### The maximum zone-centre phonon frequency without LO shift, minimum optical phonon frequency and formation energy of crystals of space group I-4m2 that contain germanium

Using UPET 0.3.1 at the PET-OMAD-S level, the maximum zone-centre phonon frequency without LO shift, minimum optical phonon frequency and formation energy were worked out for 9 crystals of space group I-4m2 that contain germanium, as the table shows.

```
crystal     max. phonon at Γ, no LO shift (cm⁻¹)  min. optical phonon at Γ (cm⁻¹)  formation energy (eV/atom)
SiGe                                       467.3                             79.9                        0.22
Ge4SnPb                                    234.3                             35.7                        0.13
Si3GeC2                                    734.5                            144.7                        0.11
Si5Ge                                      491.7                            105.7                        0.00
GaGeSbTe4                                  144.0                            -71.0                       -0.03
GaGeSbSe4                                  218.0                           -105.9                       -0.20
TiTa2NbGe4                                 271.0                           -103.5                       -0.20
GaGeBiSe4                                  171.0                           -100.2                       -0.21
GaGeSbS4                                   243.3                            -91.5                       -0.27
```

No crystal in the table exceeded the formation energy of SiGe, which came to 0.22 eV/atom, and none fell below the -0.27 eV/atom of GaGeSbS4. Crystals with a higher minimum optical phonon frequency mostly had a higher formation energy as well. The tendency did not hold for GaGeSbS4 and GaGeSbSe4. Although GaGeSbS4 had the higher minimum optical phonon frequency, -91.5 cm⁻¹ against -105.9 cm⁻¹, its formation energy was lower (-0.27 eV/atom against -0.20 eV/atom). Along the series GaGeSbS4 -0.27 eV/atom, GaGeSbSe4 -0.20 eV/atom, GaGeSbTe4 -0.03 eV/atom, in which one element moved down a group of the periodic table, the formation energy rose at every step. The mean formation energy was 0.11 eV/atom for the 3 crystals that contain silicon and -0.13 eV/atom for the remainder. In the table of phonon frequencies, a negative value stood for an imaginary frequency, which meant that the structure was not stable in this form. Not all of these crystals were necessarily makeable, and calculations like these could not tell. Some existed only on paper.